All entries in the table below, the ionisation energy and band gap of 10 films that contain sodium, are results of calculations with LDA performed in VASP. Before these calculations, all structures were relaxed with r2SCAN.

\begin{tabular}{lrrrr}
\hline
crystal & crystal structure & film & ionisation energy (eV) & band gap (eV) \\
\hline
NaCdSb(010) & Pnma & 11.8 Å & 4.13 & 0.194 \\
Na3In2CoO6(010) & C2/m & 9.4 Å & 4.05 & 0.468 \\
Na2PtC2(11-20) & P-3m1 & 4.5 Å & 3.13 & 0.753 \\
Na2PdC2(11-20) & P-3m1 & 4.5 Å & 3.55 & 1.299 \\
Na2HfZnO4(010) & C2/m & 7.8 Å & 4.45 & 1.549 \\
NaAgCl2(001) & – & 11 Å, Na at the surface & 5.01 & 1.574 \\
Na4ZnCdS4(001) & I222 & 21.8 Å & 5.04 & 1.936 \\
NaSbO3(11-20) & R-3 & 5.3 Å & 7.01 & 2.249 \\
Na5LiC6(010) & Imm2 & 18.2 Å & 4.94 & 3.182 \\
NaBrO3(001) & P2\_13 & 13.3 Å & 7.08 & 4.431 \\
\hline
\end{tabular}

- Of the crystals in the table, NaBrO3(001) has the highest ionisation energy, at 7.08 eV, and Na2PtC2(11-20) the lowest, at 3.13 eV.
- There is a general tendency for the band gap to be larger where the ionisation energy is higher.
- The tendency breaks down for NaCdSb(010) and Na2PtC2(11-20): NaCdSb(010) has the higher ionisation energy of the two (4.13 eV against 3.13 eV), yet its band gap (0.194 eV) is smaller than that of Na2PtC2(11-20) (0.753 eV).